**Mean nearest-neighbour distance and minimum direct gap of crystals of space group Cm**

Calculations with PBEsol in VASP gave the mean nearest-neighbour distance and minimum direct gap listed here for 18 crystals of space group Cm.

```
crystal       mean nearest-neighbour distance (Å)  minimum direct gap (eV)
ZrHfSi2O8                                  1.7791                     4.51
W3MoO12                                    1.7957                     1.08
Si3GeC4                                    1.8939                     2.68
AlSbN2                                     1.9154                     1.34
YGa5N6                                     1.9619                     1.78
Y3ScGa2N6                                  2.0574                     1.74
Mg3Zn3Se2S4                                2.3855                     1.58
Al2InSbP2                                  2.4413                     1.00
ZnCd6S7                                    2.4672                     1.09
Mg3Hg3Se2S4                                2.5055                     0.65
ZnCd3Se4                                   2.5405                     0.59
Al5In2Sb5P2                                2.5483                     0.41
Mg5HgTe2Se3S                               2.5834                     1.33
Mg3Cd3Se2S4                                2.6433                     0.57
K3Na3Cu6As4                                2.6755                     0.74
Zn3CdHg2Te6                                2.6883                     0.26
YAl2Ga2InSb6                               2.6904                     0.29
Mg2CdHgTe4                                 2.7927                     0.95
```

At 4.51 eV, the minimum direct gap of ZrHfSi2O8 is the largest in the table. The smallest is that of Zn3CdHg2Te6, at 0.26 eV. Crystals with a larger minimum direct gap mostly have a smaller mean nearest-neighbour distance. Mg2CdHgTe4 and Al5In2Sb5P2 go against this tendency. The minimum direct gap of Mg2CdHgTe4 is larger (0.95 eV against 0.41 eV), yet its mean nearest-neighbour distance is larger: 2.7927 Å against 2.5483 Å. The minimum direct gap follows no steady trend in the series Mg3Zn3Se2S4 1.58 eV, Mg3Cd3Se2S4 0.57 eV, Mg3Hg3Se2S4 0.65 eV.